## Volume per atom, density and maximum atomic spin moment computed for crystals of two elements

We calculated the volume per atom, density and maximum atomic spin moment of 17 crystals of two elements with PW91, using SIESTA, and the results are collected in the following table.

```
crystal	structure	volume per atom (Å³)	density (g/cm³)	max. spin moment of an atom (μB)
TiAg	CsCl type	17.647	7.327	0.974
TiAu	CsCl type	17.472	11.635	0.893
CrSi2	fluorite	15.692	3.816	2.606
MnPd	R-3m	15.330	8.739	4.028
LaCo5	P6/mmm	14.520	8.264	1.491
FePt	CsCl type	14.466	14.402	3.120
LaNi5	P6/mmm	14.297	8.370	0.341
FePd	CsCl type	14.220	9.474	3.216
FePd	R-3m	13.902	9.691	2.996
CoPt	CsCl type	13.749	15.339	1.983
CoPd	R-3m	13.365	10.272	1.923
CoRh	R-3m	12.877	10.435	1.895
Ni3Pt	Cmmm	12.279	12.548	0.771
Fe2Ni	CdI2 type	11.548	8.167	2.609
CoCu	WC type	11.422	8.903	1.617
MnFe2	Fmmm	11.286	8.172	2.284
MnO2	rutile	9.506	5.062	2.739
```

The maximum atomic spin moment is largest for MnPd (4.028 μB) and smallest for LaNi5 (0.341 μB). A comparison of the volume per atom with the maximum atomic spin moment reveals no clear trend for the crystals listed. The mean maximum atomic spin moment is 3.041 μB for the 4 crystals that contain palladium and 1.794 μB for the rest of the set. The volume per atom of LaNi5 (14.297 Å³) is close to that of FePd (CsCl type) (14.220 Å³), whereas the maximum atomic spin moment is clearly different, 0.341 μB against 3.216 μB.